Sheets that contain tellurium and their effective hole mass, energy above the bulk and band gap

Here are 6 sheets that contain tellurium, and for each one we've got the effective hole mass, energy above the bulk and band gap, computed with r2SCAN+D3(BJ) using VASP.

| crystal | form | hole mass (mₑ) | energy above the bulk (J/m²) | band gap (eV) |
|---|---|---|---|---|
| Sb4Te4SeS | 2 layers | 0.69 | 0.38 | 0.416 |
| TiGeTe6 | 2 layers | 0.16 | 0.37 | 0.511 |
| Mo3TeSeS4 | 2 layers | 1.52 | 0.46 | 0.977 |
| GaInTeSe | 3 layers | 2.00 | 0.28 | 1.012 |
| BiTeCl | 2 layers | 1.50 | 0.31 | 1.269 |
| Ga4TeSeS2 | 2 layers | 0.22 | 0.27 | 1.464 |

Band gap and energy above the bulk mostly pull in opposite directions in this table. One exception is Mo3TeSeS4 against Sb4Te4SeS: Mo3TeSeS4 has the larger band gap (0.977 eV versus 0.416 eV), but its energy above the bulk is higher, 0.46 J/m² versus 0.38 J/m². Ga4TeSeS2 has the largest band gap here, 1.464 eV. At the other end is Sb4Te4SeS, with 0.416 eV.